## Computed minimum optical phonon frequency, bulk modulus and Young's modulus across crystals that contain gold

Table of minimum optical phonon frequency, bulk modulus and Young's modulus, calculated with PET-OMat-S in UPET 0.3.1, covering 14 crystals that contain gold.

| crystal | structure | min. optical phonon at Γ (cm⁻¹) | bulk modulus (GPa) | Young's modulus (GPa) |
|---|---|---|---|---|
| Fe2Co3Au3 | Pmmm | 68 | 162.98 | 163.7 |
| AgAuPd2 | C2/m | 79 | 136.49 | 112.8 |
| Ag2AuRu | Pmm2 | 62 | 135.82 | 118.6 |
| Zr2InNiAu | Cmmm | 69 | 121.87 | 132.7 |
| Ag2Au3Pd4Sn3 | P-3m1 | 23 | 106.14 | 34.1 |
| V2CuAuSe4 | P-6m2 | 24 | 66.76 | 67.4 |
| Au3SiSn3 | Cm | 33 | 63.77 | 35.9 |
| KYAl2Au2 | Cm | 66 | 58.55 | 60.1 |
| In4AuPd | P4/mmm | 70 | 56.20 | 65.4 |
| In3Au2Sb | R3m | 22 | 52.74 | 22.2 |
| Ga4CdAu | Pmn2_1 | 17 | 46.82 | 22.4 |
| In4AuSb5 | R3m | 15 | 40.18 | 25.8 |
| NaAuCl2 | P4/mmm | 35 | 35.75 | 13.6 |
| RbTl6Au4 | P-6m2 | 17 | 33.67 | 17.8 |

In crystals whose minimum optical phonon frequency is higher, the Young's modulus is mostly higher. Compare NaAuCl2 with In4AuSb5: NaAuCl2 has the higher minimum optical phonon frequency (35 cm⁻¹ against 15 cm⁻¹) but the lower Young's modulus (13.6 GPa against 25.8 GPa).

AgAuPd2 and Fe2Co3Au3 likewise break the pattern. Although the minimum optical phonon frequency of AgAuPd2 is higher (79 cm⁻¹ against 68 cm⁻¹), its Young's modulus is lower (112.8 GPa against 163.7 GPa). For Zr2InNiAu and In4AuPd the minimum optical phonon frequency is almost equal (69 cm⁻¹, 70 cm⁻¹), while the Young's modulus is 132.7 GPa for the first and 65.4 GPa for the second. Of all entries, AgAuPd2 shows the highest minimum optical phonon frequency (79 cm⁻¹) and In4AuSb5 the lowest (15 cm⁻¹). Bear in mind that some of these crystals exist only on paper. Calculations like these do not show whether they can be made.